**Films that contain fluorine: mean nearest-neighbour distance and minimum direct gap**

I ran PBEsol+D3 calculations in SIESTA for 6 films that contain fluorine, and the table gives the resulting mean nearest-neighbour distance and minimum direct gap.

| crystal | crystal structure | film | mean nearest-neighbour distance (Å) | minimum direct gap (eV) |
|---|---|---|---|---|
| Li4NF(001) | I4_1/a | 9.8 Å | 1.90 | 1.4 |
| ZnF2(110) | rutile | 10.2 Å | 1.98 | 3.4 |
| CaCdF4(100) | Pmmn | 3.9 Å | 2.23 | 4.2 |
| NaAsF6(001) | Fm-3m | 12.1 Å | 1.84 | 4.6 |
| BaIF(100) | P4/nmm | 4.6 Å | 2.85 | 4.8 |
| MgF2(100) | rutile | 4.7 Å | 1.94 | 6.5 |

In this set of crystals, the mean nearest-neighbour distance and the minimum direct gap do not appear to be related in any clear way. The mean nearest-neighbour distance ranges from 1.84 Å for NaAsF6(001) to 2.85 Å for BaIF(100).